Calculated volume per atom and density of crystals of space group P3m1 that contain nitrogen

Calculations with r2SCAN+rVV10 in VASP 6.6.1 were carried out for 8 crystals of space group P3m1 that contain nitrogen, and the resulting volume per atom and density are tabulated below.

```json
[
  {"crystal": "Al3B3P2N4", "volume per atom (Å³)": 10.6, "density (g/cm³)": 3.031},
  {"crystal": "AlB5As2N4", "volume per atom (Å³)": 11.0, "density (g/cm³)": 3.624},
  {"crystal": "AlB5Sb2N4", "volume per atom (Å³)": 12.3, "density (g/cm³)": 4.273},
  {"crystal": "Ga3B3P2N4", "volume per atom (Å³)": 11.1, "density (g/cm³)": 4.500},
  {"crystal": "In3B3P2N4", "volume per atom (Å³)": 12.8, "density (g/cm³)": 5.347},
  {"crystal": "Ga3SbN2", "volume per atom (Å³)": 16.5, "density (g/cm³)": 6.037},
  {"crystal": "InBSbN", "volume per atom (Å³)": 17.5, "density (g/cm³)": 6.198},
  {"crystal": "AlIn3N4", "volume per atom (Å³)": 14.2, "density (g/cm³)": 6.246}
]
```

If the crystals are compared pairwise, the one with the higher density mostly also has the larger volume per atom. An exception to this is found in Ga3B3P2N4 and AlB5Sb2N4. The density of Ga3B3P2N4 is higher (4.500 g/cm³ against 4.273 g/cm³), yet its volume per atom is smaller, at 11.1 Å³ compared with 12.3 Å³. Density equals mean atomic mass over volume per atom. If the mass is expressed in u and the volume in Å³, a factor of 1.6605 converts the result to g/cm³. The volume per atom ranges from 10.6 Å³ for Al3B3P2N4 to 17.5 Å³ for InBSbN.